Calculated mean nearest-neighbour distance, density and formation energy for crystals of space group R-3m that contain arsenic

For 9 crystals of space group R-3m that contain arsenic, mean nearest-neighbour distance, density and formation energy were calculated with PBEsol, using the unnamed plane-wave code. The table gives the results. Mean atomic mass is a property of the formula, not a result of these runs.

| crystal | mean nearest-neighbour distance (Å) | density (g/cm³) | mean atomic mass (u) | formation energy (eV/atom) |
|---|---|---|---|---|
| GaInAs2 | 2.700 | 6.75 | 84 | -0.048 |
| In2AsP | 2.756 | 6.50 | 84 | -0.043 |
| CsCd4As3 | 2.788 | 6.14 | 101 | -0.219 |
| Ga2AsP | 2.568 | 5.80 | 61 | -0.063 |
| MgSn2As2 | 2.769 | 5.79 | 82 | -0.250 |
| Sn6SbAs3 | 2.908 | 5.65 | 106 | 0.171 |
| Sn6As3P | 2.830 | 5.48 | 97 | 0.182 |
| Al2AsP | 2.547 | 3.91 | 40 | -0.303 |
| Na4HgAs2 | 2.771 | 3.76 | 63 | -0.377 |

The table shows a tendency: a higher formation energy goes mostly with a higher mean atomic mass. The tendency does not always hold. For In2AsP, the formation energy is higher than for CsCd4As3 (-0.043 eV/atom against -0.219 eV/atom), and still its mean atomic mass is lower (84 u against 101 u).

Likewise, Ga2AsP does not follow the rule when set against MgSn2As2. Its formation energy is higher (-0.063 eV/atom against -0.250 eV/atom), but its mean atomic mass is lower (61 u against 82 u). Down the group the formation energy climbs without a break: Al2AsP -0.303 eV/atom, Ga2AsP -0.063 eV/atom, In2AsP -0.043 eV/atom. Split the table into the 3 crystals that contain tin and the rest. The mean formation energy is 0.034 eV/atom in the first group and -0.175 eV/atom in the second.